Crystals that contain indium and their calculated elastic constant C33, maximum zone-centre phonon frequency without LO shift and minimum optical phonon frequency

The table below lists the elastic constant C33, maximum zone-centre phonon frequency without LO shift and minimum optical phonon frequency of 9 crystals that contain indium, all calculated with r2SCAN+D3(BJ) in GPAW 26.7.0.

```
crystal           C33 (GPa)  max. phonon at Γ, no LO shift (cm⁻¹)  min. optical phonon at Γ (cm⁻¹)
LaInTe3 (P3m1)           33                                189.56                             24.4
GaIn3Te4 (P3m1)          26                                246.62                             16.6
GaIn3Se4 (P3m1)          31                                267.27                             18.4
In4Se3S (P3m1)           34                                269.38                             20.1
AlGaInSb3 (P3m1)        113                                324.39                             26.1
InP (wurtzite)          141                                340.00                             53.6
GaInS2 (P-6m2)           39                                350.98                             19.9
LiInS2 (I-42d)           61                                392.68                             86.1
AlGaInP3 (P3m1)         170                                447.77                             60.4
```

Among the entries, AlGaInP3 has the highest elastic constant C33 at 170 GPa, while GaIn3Te4 has the lowest, at 26 GPa. In general, a higher minimum optical phonon frequency goes along with a higher elastic constant C33 in this set. LaInTe3 and GaInS2 go against this: LaInTe3 has the higher minimum optical phonon frequency of the two (24.4 cm⁻¹ against 19.9 cm⁻¹), yet its elastic constant C33 is lower (33 GPa against 39 GPa).